Calculated maximum zone-centre phonon frequency without LO shift, mean nearest-neighbour distance and shear modulus of crystals that contain carbon

This table holds 15 crystals that contain carbon. For each one it gives the maximum zone-centre phonon frequency without LO shift, mean nearest-neighbour distance and shear modulus, as calculated with GFN1-xTB in tblite.

\begin{tabular}{lrrrr}
\hline
crystal & structure & max. phonon at Γ, no LO shift (cm⁻¹) & mean nearest-neighbour distance (Å) & shear modulus (GPa) \\
\hline
Si3Ge2PbC2 & Cmm2 & 729 & 2.1417 & 47 \\
SiC & P-6m2 & 835 & 1.7991 & 121 \\
HfTi5C3N3 & Pm & 616 & 2.0831 & 119 \\
NaCdC12 & P6/mmm & 1427 & 1.6676 & 64 \\
V2C & Fd-3m & 502 & 2.0529 & 43 \\
ZrSi5C6 & P31m & 792 & 1.9469 & 87 \\
Ti5WC3 & Cm & 646 & 2.0820 & 84 \\
SiC7 & P-43m & 1225 & 1.6363 & 283 \\
VSi5C6 & P-4m2 & 788 & 1.9216 & 98 \\
Ti4CN3 & C2/m & 538 & 2.0875 & 113 \\
Si3Ge3SnC & R3m & 497 & 2.2069 & 27 \\
Ge5C7 & P3m1 & 1161 & 1.7932 & 42 \\
GeC & R-3m & 941 & 1.7960 & 93 \\
Ti5MoC6 & C2/m & 601 & 2.1205 & 137 \\
ZrTi5C2N2 & C2 & 558 & 2.0491 & 79 \\
\hline
\end{tabular}

NaCdC12 has the highest maximum zone-centre phonon frequency without LO shift in the table, 1427 cm⁻¹. Si3Ge3SnC has the lowest, 497 cm⁻¹. As a rule, the maximum zone-centre phonon frequency without LO shift is lower where the mean nearest-neighbour distance is larger. The rule does not always hold.

Among the departures from this tendency is Si3Ge2PbC2. Its mean nearest-neighbour distance of 2.1417 Å exceeds the 2.0529 Å of V2C, whereas its maximum zone-centre phonon frequency without LO shift (729 cm⁻¹) is higher than the 502 cm⁻¹ found for V2C. Split the table in two. The 5 crystals that contain titanium have a mean maximum zone-centre phonon frequency without LO shift of 592 cm⁻¹. The remaining ones average 890 cm⁻¹.